This table covers 8 crystals of space group Pm-3m. Its columns hold the maximum zone-centre phonon frequency without LO shift and Debye temperature, which we obtain from PBEsol calculations in Quantum ESPRESSO 7.5.

| crystal | max. phonon at Γ, no LO shift (cm⁻¹) | elastic Debye temperature (K) |
|---|---|---|
| Pb4TeSe3 | 105.8 | 198.0 |
| Ti3InN | 599.1 | 324.4 |
| Ti3InC | 663.1 | 547.0 |
| HfTa3CN3 | 593.6 | 512.5 |
| Sc3PbC | 503.5 | 448.9 |
| Sr3SbCl3 | 185.4 | 240.2 |
| MgHf3N4 | 548.7 | 603.7 |
| Na4Br3Cl | 165.2 | 231.4 |

We find the highest maximum zone-centre phonon frequency without LO shift for Ti3InC, at 663.1 cm⁻¹, and the lowest maximum zone-centre phonon frequency without LO shift for Pb4TeSe3, at 105.8 cm⁻¹. Crystals with a higher Debye temperature mostly have a higher maximum zone-centre phonon frequency without LO shift as well. MgHf3N4 and Ti3InN break the tendency. The Debye temperature is higher for MgHf3N4 (603.7 K, against 324.4 K), while the maximum zone-centre phonon frequency without LO shift is lower for MgHf3N4 (548.7 cm⁻¹, against 599.1 cm⁻¹). On average, the maximum zone-centre phonon frequency without LO shift is 586.7 cm⁻¹ for the 3 crystals that contain carbon and 320.8 cm⁻¹ for the others.